# Results for point defects in crystals that contain tin: distance to the site's neighbours and change in volume per atom

This table gives the distance to the site's neighbours and change in volume per atom of 17 point defects in crystals that contain tin as calculated with PBEsol in the unnamed plane-wave code.

```
crystal     crystal structure                                         defect  mean distance to neighbours (Å)  change in volume (%)
Ni2CuAuSn4               P2/m                     Ga-doped, cell of 32 atoms                            2.708                   2.1
GeSn4Te5                   I4                     Pb-doped, cell of 40 atoms                            3.159                   1.1
CuAgHgSnS4                I-4                     Mn-doped, cell of 64 atoms                            2.341                   0.8
GeSn3O8                  C2/m                     In-doped, cell of 48 atoms                            2.130                   0.8
BaZr2SnO6                Pmm2                     Al-doped, cell of 40 atoms                            1.835                   0.7
In2Ag9Sn                 P2/m                     Mg-doped, cell of 24 atoms                            2.953                   0.6
AuSn                NiAs type                                       12.5% Ga                            2.848                   0.5
CdSnO3                    R-3                      N-doped, cell of 40 atoms                            2.150                   0.3
Si2Ge3Sn                I-4m2  10% Ga, +1% biaxial strain in the (001) plane                            2.467                   0.2
Cu2AgSn                Pmn2_1                     In-doped, cell of 32 atoms                            2.796                  -0.2
Cu2ZnSnSe4                I-4                     Hf-doped, cell of 32 atoms                            2.530                  -0.4
Si6Ge3Sn                 Imm2                      P-doped, cell of 30 atoms                            2.360                  -0.7
TaSi2SnC2                Imm2                                          10% N                            1.889                  -0.7
Pt2Sn3               P6_3/mmc                                       4.17% Ga                            2.981                  -1.0
Sn                    diamond                     Si-doped, cell of 32 atoms                            2.641                  -1.6
Sr2SnO4                  Cmce                      V-doped, cell of 28 atoms                            1.945                  -2.8
MgSnAs2                   R3m                      C-doped, cell of 28 atoms                            2.085                  -4.2
```

Of all crystals in the table, Ga-doped Ni2CuAuSn4 has the largest change in volume per atom, at 2.1 %, and C-doped MgSnAs2 the smallest, at -4.2 %. The change in volume per atom and the distance to the site's neighbours show no clear relation in this table.